# Crystals of space group P-62m: Sommerfeld coefficient, maximum instantaneous d-shell moment and quasiparticle mass enhancement

The Sommerfeld coefficient, maximum instantaneous d-shell moment and quasiparticle mass enhancement given here for 10 crystals of space group P-62m are computed values. They come from PBEsol+DMFT calculations carried out with w2dynamics. Before these calculations, all structures had been relaxed with r2SCAN. The DMFT results are for the paramagnetic state at 600 K. The column for mean atomic mass needs no calculation. The formula of each crystal determines it.

| crystal | Sommerfeld coefficient γ (mJ/(K²·mol of atoms)) | max. instantaneous moment of a d shell (μB) | mean atomic mass (u) | mass enhancement |
|---|---|---|---|---|
| TiCoSi | 2.496 | 1.61 | 45.0 | 1.292 |
| HfMoSi | 3.218 | 1.76 | 100.8 | 1.135 |
| TiIrSi | 2.068 | 1.59 | 89.4 | 1.128 |
| ScTi5 | 2.858 | 1.69 | 47.4 | 1.205 |
| Zr6NiSn2 | 2.284 | 1.07 | 93.7 | 1.017 |
| TaPdSi | 2.562 | 0.81 | 105.2 | 1.009 |
| VO | 6.935 | 2.22 | 33.5 | 2.500 |
| ScRhGe | 1.013 | 1.20 | 73.5 | 1.055 |
| Sc3Al3Ga2Ru | 1.148 | 1.42 | 50.7 | 1.029 |
| Ta5NbN6 | 0.466 | 1.57 | 90.1 | 1.013 |

In this table, maximum instantaneous d-shell moment and quasiparticle mass enhancement mostly rise together. A few crystals may depart from this. An example against the trend is HfMoSi. Its maximum instantaneous d-shell moment of 1.76 μB exceeds the 1.61 μB of TiCoSi. Its quasiparticle mass enhancement of 1.135 is nonetheless smaller than that of TiCoSi, which is 1.292.